Data for crystals of two elements: calculated density and mean nearest-neighbour distance

We calculated the density and mean nearest-neighbour distance of 10 crystals of two elements with LDA. The calculations were run in CP2K, and the results are collected in the table below. The mean atomic mass listed here follows from the formula alone and is not an output of the calculations.

```
crystal	structure	density (g/cm³)	mean atomic mass (u)	mean nearest-neighbour distance (Å)
K3Sb	Fm-3m	2.9	60	3.56
GePb3	P2/m	10.9	174	2.96
HgSb	Pbca	9.5	161	2.75
Sb2S3	P-3m1	4.8	68	2.69
Al4Cu	Immm	3.9	34	2.68
AgBr	wurtzite	5.6	94	2.63
VBr2	CdI2 type	5.0	70	2.57
Si5Ge	P-3m1	3.0	36	2.34
Ti8C5	R-3m	4.8	34	2.08
GeC	P3m1	6.1	42	1.95
```

Among these crystals the density is highest for GePb3 and lowest for K3Sb, with values of 10.9 g/cm³ and 2.9 g/cm³. As a rule, crystals with a higher mean atomic mass also have a higher density, though the tendency is not strict. Compare K3Sb with Ti8C5: the mean atomic mass of K3Sb is higher (60 u against 34 u), while its density is lower (2.9 g/cm³ against 4.8 g/cm³). This runs against the tendency. The lower density of K3Sb compared with Ti8C5, despite its heavier atoms, comes from the space each atom occupies: 34.59 Å³ for K3Sb, against 11.76 Å³ for Ti8C5.